# Computed formation energy and density for selected crystals of space group Cm

We calculated the formation energy and density for 15 crystals of space group Cm with PBEsol in VASP. The results are given in the table. Unlike the other columns, the mean atomic mass was not calculated but taken from the chemical formula.

```
crystal        formation energy (eV/atom)  mean atomic mass (u)  density (g/cm³)
In6Sb2As3P                          -0.01                 99.02            6.742
Si8Ge3C                              0.26                 37.88            3.185
CoCuSO                              -0.39                 42.63            5.325
Al3InBi3As                           0.01                112.20            6.064
Sc4AlGa3N8                          -1.25                 33.00            5.384
Al5As2P3                            -0.51                 37.77            2.930
MgCdHgO3                            -1.30                 64.22            7.118
Ta2Nb4Se15                          -0.48                 91.34            5.846
Sn3Pb3TeSe2S3                       -0.45                113.29            7.042
LaY2ScO6                            -3.55                 45.77            5.674
AlIn2N3                             -0.45                 49.77            6.037
LiCu2Ag2Cl5                         -0.68                 52.70            4.182
Ge3PbS4                             -0.34                 69.17            5.439
Si2SnC2                              0.49                 39.78            4.667
GaIn4BSb6                            0.10                105.86            5.776
```

As a rule, though not without exceptions, the crystals with the higher mean atomic mass were also those with the higher density. This did not hold for GaIn4BSb6 and MgCdHgO3. Although the mean atomic mass was higher for GaIn4BSb6 (105.86 u) than for MgCdHgO3 (64.22 u), the density of GaIn4BSb6 (5.776 g/cm³) was lower than that of MgCdHgO3 (7.118 g/cm³).

Despite having the heavier atoms, GaIn4BSb6 was the less dense crystal. Its volume per atom was 30.43 Å³, while that of MgCdHgO3 was 14.98 Å³. Density is the mean atomic mass divided by the volume per atom, and here the volume ratio exceeded the mass ratio. We also recorded an exception for LiCu2Ag2Cl5 against Sc4AlGa3N8. With mean atomic mass values of 52.70 u and 33.00 u, LiCu2Ag2Cl5 was the one with the higher mean atomic mass, but its density (4.182 g/cm³) was lower than that of Sc4AlGa3N8 (5.384 g/cm³). The heavier atoms of LiCu2Ag2Cl5 would have raised its density, yet it was less dense than Sc4AlGa3N8. This was because each atom of LiCu2Ag2Cl5 occupied more space, 20.93 Å³ against 10.18 Å³. Mean atomic mass divided by volume per atom gives the density, so the volume difference decided it.